Calculated layer spacing, interlayer binding energy and mean nearest-neighbour distance for sheets that contain germanium

The table below lists the layer spacing, interlayer binding energy and mean nearest-neighbour distance of 16 sheets that contain germanium, all calculated with rev-vdW-DF2 in VASP.

```
crystal                                  form  layer spacing (Å)  binding energy of the two layers (J/m²)  mean nearest-neighbour distance (Å)
GeIBr                  turned 180°, I over Ge               6.63                                     0.21                               2.8987
GeSb2Se4        parallel, Se over a deeper Se              13.11                                     0.35                               2.7880
GeSb2Te3S                parallel, Te over Sb              13.87                                     0.31                               2.9104
Ge2Sb2S5                  parallel, S over Sb              15.69                                     0.29                               2.6866
Ge2BiSbSe5            turned 180°, Se over Sb              16.32                                     0.31                               2.8246
GeBi2Te3Se               parallel, Te over Bi              14.22                                     0.30                               2.9983
GeBiSbSe4    turned 180°, Se over a deeper Se              13.34                                     0.32                               2.8068
GeBi2Te4        parallel, Te over a deeper Te              14.05                                     0.33                               3.0349
GeBiSbS4                  parallel, S over Ge              13.01                                     0.29                               2.6784
Sc2GeTe2Se2           turned 180°, Se over Te              14.67                                     0.20                               2.7208
GeSe                     parallel, Ge over Ge               4.61                                     0.25                               2.5618
ScGe2SbSe5               parallel, Se over Se              16.71                                     0.20                               2.7586
GeC                     turned 180°, C over C               4.07                                     0.19                               1.8652
GeSb2S4                 turned 180°, S over S              13.59                                     0.19                               2.6562
GeSb2Te4              turned 180°, Te over Sb              14.07                                     0.35                               2.9844
GeBiSbTe4                parallel, Te over Ge              14.35                                     0.31                               3.0042
```

Compare GeSb2Se4 and ScGe2SbSe5: their mean nearest-neighbour distance is nearly the same (2.7880 Å and 2.7586 Å), but their interlayer binding energy differs clearly (0.35 J/m² and 0.20 J/m²). Next, compare mean nearest-neighbour distance and interlayer binding energy. In this table, a larger mean nearest-neighbour distance usually goes along with a higher interlayer binding energy.

Exceptions do occur, such as GeBi2Te3Se compared with GeSb2Se4. With 2.9983 Å against 2.7880 Å, GeBi2Te3Se has the larger mean nearest-neighbour distance, but its interlayer binding energy (0.30 J/m²) is lower than that of GeSb2Se4 (0.35 J/m²). Splitting the table into two groups helps. Those that contain bismuth, 6 crystals in all, average 0.31 J/m² in interlayer binding energy, compared with 0.25 J/m² for the rest.